For 11 point defects in crystals that contain indium, change in volume per atom, distance to the site's neighbours and density of states near the Fermi level were calculated with PBEsol using GPAW. The results are given below.

```
crystal    crystal structure                                            defect  change in volume (%)  mean distance to neighbours (Å)  DOS within 0.4 eV of the Fermi level (states/eV per atom)
InB3P4                 P-4m2                                            25% Se                 4.899                            2.133                                                      0.305
Nb4InC3             P6_3/mmc                                          4.17% Zr                 0.460                            2.272                                                      0.257
V2InC               P6_3/mmc  25% Cl, +1.5% biaxial strain in the (0001) plane                 5.382                            2.515                                                      0.833
Al3InAs4              I4/mmm                        Ge-doped, cell of 32 atoms                 0.266                            2.680                                                      0.400
In2Cu3Pd3               Pmm2                                          16.7% Au                 2.498                            2.742                                                      0.317
In2Pt           antifluorite                                          6.25% Mg                -0.338                            2.760                                                      0.399
ScInCu2              Heusler                        Pt-doped, cell of 32 atoms                 0.802                            2.770                                                      0.389
In3AsP2               I4/mmm                                          16.7% Pb                 2.382                            2.801                                                      0.476
LuInAu2              Heusler                        Mg-doped, cell of 32 atoms                -0.237                            2.856                                                      0.387
InBi             zinc blende                        Hg-doped, cell of 32 atoms                -0.385                            2.861                                                      0.157
KIn6Au4                P-6m2                                          16.7% Cd                -0.512                            2.879                                                      0.326
```

The data show a tendency for distance to the site's neighbours to decrease as change in volume per atom increases: entries with a larger change in volume per atom mostly have a smaller distance to the site's neighbours. The tendency does not hold for In2Cu3Pd3 with 16.7% Au compared with Nb4InC3 with 4.17% Zr. With change in volume per atom values of 2.498 % and 0.460 %, their distances to the site's neighbours are 2.742 Å and 2.272 Å, so the distance to the site's neighbours of In2Cu3Pd3 with 16.7% Au is larger. Of all entries, V2InC with 25% Cl shows the largest change in volume per atom (5.382 %) and KIn6Au4 with 16.7% Cd the smallest (-0.512 %).